Crystals that contain zinc: elastic constant C44, elastic constant C12, Young's modulus and volume per atom

Entries: 14 crystals that contain zinc. For each, elastic constant C44, elastic constant C12, Young's modulus and volume per atom as calculated with SevenNet-0 (SevenNet).

```
crystal         structure  C44 (GPa)  C12 (GPa)  Young's modulus (GPa)  volume per atom (Å³)
ZnHgTeS               R3m       8.29       31.1                     24                 28.21
Zn4Te3Se            Pm-3m      17.50       36.8                     55                 22.80
ZnGeTe2              R-3m      19.74       41.7                     46                 25.61
Mg2ZnCd3Se2S4        P3m1      11.62       42.0                     42                 25.40
MgZn5Se3S3           P3m1      21.58       46.4                     64                 22.39
TiZnCu2Se4          I-42m      20.39       52.5                     40                 22.73
HfZn3Al3             R-3m      24.98       65.1                     79                 18.33
Mg3ZnO4             Pm-3m      95.60      106.4                    207                  9.79
Sc3Zn2AlO8           R-3m      64.41      109.8                    178                 11.62
MgZnNF              P-6m2      47.48      122.4                    107                 12.43
Zn3W           Cu3Au type      44.81      124.2                     99                 14.48
ZnPd3O4             Pm-3n       7.59      136.2                     47                 11.95
HfZnO3                R3c      70.18      150.5                    190                 11.83
ZnCo2Si            P4/mmm     102.80      212.5                    179                 11.37
```

Of all entries, ZnCo2Si has the highest elastic constant C44 and ZnPd3O4 the lowest (102.80 GPa and 7.59 GPa). Where the Young's modulus is higher, the elastic constant C44 is mostly higher too. Exception: ZnPd3O4 has the higher Young's modulus (47 GPa vs 40 GPa for TiZnCu2Se4), but its elastic constant C44 is lower (7.59 GPa vs 20.39 GPa). Young's modulus is almost the same for Sc3Zn2AlO8 and ZnCo2Si, 178 GPa and 179 GPa. Elastic constant C44 differs clearly: 64.41 GPa and 102.80 GPa.